**Data set of arsenic-doped crystals that contain selenium: change in volume per atom and distance to the site's neighbours**

Here you will find 14 arsenic-doped crystals that contain selenium, each with its change in volume per atom and distance to the site's neighbours. None of these values are measured. They come from PBE+D3(BJ) calculations run in VASP.

```
crystal      crystal structure                                                                 defect  change in volume (%)  mean distance to neighbours (Å)
Bi2Sb2Te5Se                 Cm                                             As-doped, cell of 30 atoms                 -1.48                             2.98
SnSe2                CdI2 type                                             As-doped, cell of 27 atoms                 -2.52                             2.75
ZrHfSeS3                  P3m1                                             As-doped, cell of 24 atoms                 -0.70                             2.74
SnSeS                   P6_3mc   As-doped, +1.6% biaxial strain in the (0001) plane, cell of 24 atoms                 -3.46                             2.71
HfSe2                CdI2 type   As-doped, −0.5% biaxial strain in the (0001) plane, cell of 27 atoms                 -0.90                             2.64
Zr2SeS3                   P3m1                                             As-doped, cell of 24 atoms                  1.08                             2.63
HfSeS                    P-6m2                                             As-doped, cell of 24 atoms                  1.12                             2.61
ZrTiSeS3                  P3m1                                             As-doped, cell of 24 atoms                 -0.54                             2.55
W2Mo2Se3S5                P3m1                                             As-doped, cell of 36 atoms                 -0.60                             2.54
MoSe2                      R3m  As-doped, −0.75% biaxial strain in the (0001) plane, cell of 36 atoms                 -1.88                             2.54
MoSeS                     P3m1                                             As-doped, cell of 36 atoms                 -0.59                             2.53
Se                      P3_121     As-doped, +3% biaxial strain in the (0001) plane, cell of 27 atoms                 -0.99                             2.46
PtSnSe2S2                 P3m1                                             As-doped, cell of 36 atoms                 -1.31                             2.46
CrWSe2S2                  P3m1     As-doped, −2% biaxial strain in the (0001) plane, cell of 24 atoms                 -0.97                             2.42
```

Within this set, there is no clear link between change in volume per atom and distance to the site's neighbours. The largest distance to the site's neighbours here is that of As-doped Bi2Sb2Te5Se, 2.98 Å, and the smallest is that of As-doped CrWSe2S2, 2.42 Å.